## Minimum direct gap and ionisation energy for films that contain hydrogen

Below are minimum direct gap and ionisation energy of 13 films that contain hydrogen. All values were calculated with PBE in ABINIT.

| crystal | crystal structure | film | minimum direct gap (eV) | ionisation energy (eV) |
|---|---|---|---|---|
| KAlHF3(100) | – | 7 Å, H at the surface | 5.904 | 7.2 |
| KBH4(001) | F-43m | 10.0 Å | 5.759 | 6.7 |
| AlH3(11-20) | R-3c | 4.5 Å | 3.094 | 6.4 |
| BaHCl(100) | P4/nmm | 4.4 Å | 4.063 | 5.6 |
| Sr3H2F4(111) | – | 10 Å, H at the surface | 4.790 | 5.6 |
| Li2PdH4(101) | I4/mmm | 11.0 Å | 1.902 | 5.5 |
| CaHCl(11-20) | P6_3/mmc | 7.7 Å | 3.330 | 5.1 |
| CaH2(010) | Pnma | 5.4 Å | 3.352 | 4.5 |
| LiH(110) | rock salt | 11.4 Å | 3.093 | 4.4 |
| SrH2(111) | fluorite | 6.8 Å | 3.184 | 4.4 |
| Li5H2I3(110) | – | 11 Å, H at the surface | 2.713 | 4.1 |
| RbH(001) | rock salt | 12.1 Å | 3.088 | 3.5 |
| Cs3HBr2(11-20) | P-6m2 | 7.3 Å | 2.228 | 3.5 |

A larger minimum direct gap is mostly found in crystals whose ionisation energy is higher. An exception: Li2PdH4(101) has a higher ionisation energy than LiH(110) (5.5 eV against 4.4 eV), while its minimum direct gap is smaller (1.902 eV against 3.093 eV). A similar ionisation energy need not mean a similar minimum direct gap. Sr3H2F4(111) has 5.6 eV and 4.790 eV, Li2PdH4(101) has 5.5 eV and 1.902 eV.